Calculations with PBE in VASP 6.6.1 provided the minimum direct gap, electron affinity, mean nearest-neighbour distance and ionisation energy of 17 films with (11-20) faces, which are presented in the following table.

```
crystal             crystal structure    film  minimum direct gap (eV)  electron affinity (eV)  mean nearest-neighbour distance (Å)  ionisation energy (eV)
SrZn2Sb2(11-20)                 P-3m1   4.6 Å                     1.50                   3.052                                 2.79                   4.305
Cd3Te2Se(11-20)                  P3m1   9.2 Å                     1.31                   4.126                                 2.73                   5.436
Mg2Zn2HgTe5(11-20)                R3m   9.1 Å                     1.50                   3.911                                 2.71                   5.415
Na3Ag2Cl5(11-20)                 R-3m   8.1 Å                     2.69                   3.039                                 2.66                   5.701
NaYbS2(11-20)                    R-3m   7.8 Å                     2.63                   2.500                                 2.63                   5.131
Cd2AsBr(11-20)                   P3m1   9.0 Å                     0.85                   4.289                                 2.63                   5.138
In5As4P(11-20)                    R3m   4.3 Å                     1.59                   3.594                                 2.59                   5.162
GaInSbP(11-20)                    R3m   8.6 Å                     0.85                   3.949                                 2.53                   4.798
AlIn2AsP2(11-20)                 P3m1   8.3 Å                     1.40                   3.899                                 2.48                   5.297
Li2ZnCdP2(11-20)                  R3m   4.2 Å                     1.43                   2.783                                 2.45                   4.208
GaInAsP(11-20)                   P3m1   8.3 Å                     1.37                   3.888                                 2.44                   5.260
Al2Ga2AsP3(11-20)                 R3m   9.8 Å                     1.35                   4.427                                 2.37                   5.407
Al2AsP(11-20)                     R3m   4.0 Å                     2.22                   3.724                                 2.35                   5.830
GePb3C2(11-20)                   P3m1   4.0 Å                     0.62                   4.128                                 2.32                   4.628
ScAlO3(11-20)                     R3c  10.2 Å                     3.86                   2.801                                 1.90                   6.649
GaAl3N4(11-20)                   P3m1   4.7 Å                     1.74                   3.659                                 1.84                   5.394
CdSiN2(11-20)                     R3m   4.8 Å                     0.83                   4.654                                 1.82                   5.125
```

Among the crystals in the table, ScAlO3(11-20) has the largest minimum direct gap, at 3.86 eV, and GePb3C2(11-20) has the smallest minimum direct gap, at 0.62 eV. The data suggest an inverse tendency: where the minimum direct gap is larger, the electron affinity is usually smaller. One departure from the trend concerns Al2AsP(11-20) and Li2ZnCdP2(11-20). With 2.22 eV against 1.43 eV, Al2AsP(11-20) has the larger minimum direct gap, but its electron affinity (3.724 eV) is larger than that of Li2ZnCdP2(11-20) (2.783 eV). The comparison of Al2Ga2AsP3(11-20) with GaInSbP(11-20) gives a further exception. With 1.35 eV, the minimum direct gap of Al2Ga2AsP3(11-20) is larger than the 0.85 eV of GaInSbP(11-20), whereas the electron affinity of Al2Ga2AsP3(11-20), at 4.427 eV, is larger than that of GaInSbP(11-20), at 3.949 eV.